SIESTA 5.4.2 was used with revPBE to calculate the density of states near the Fermi level and net spin moment per atom of 10 crystals that contain iron. The table gives the results. Relaxation of the structures was done first, with PBE.

| crystal | structure | DOS within 0.2 eV of the Fermi level (states/eV per atom) | net moment per atom (μB) |
|---|---|---|---|
| Fe4Co | I4/mmm | 1.08 | 2.33 |
| Ti2FeSnC | P4/mmm | 0.96 | 0.40 |
| Fe5Pd | P-6m2 | 1.21 | 2.19 |
| FeCo2Ni | R-3m | 1.15 | 1.63 |
| Fe3Ni2Pt | C2/m | 0.61 | 1.66 |
| MnIn2FeO6 | R3 | 0.62 | 0.72 |
| FePd | R-3m | 0.92 | 1.62 |
| MnFe3Co2 | Cmmm | 0.71 | 2.19 |
| FeB | Pnma | 0.80 | 0.62 |
| FeCoPd2 | Cm | 0.79 | 1.39 |

Fe4Co has the largest net spin moment per atom in the table, at 2.33 μB. Ti2FeSnC has the smallest, at 0.40 μB. The density of states near the Fermi level and the net spin moment per atom are not clearly related here.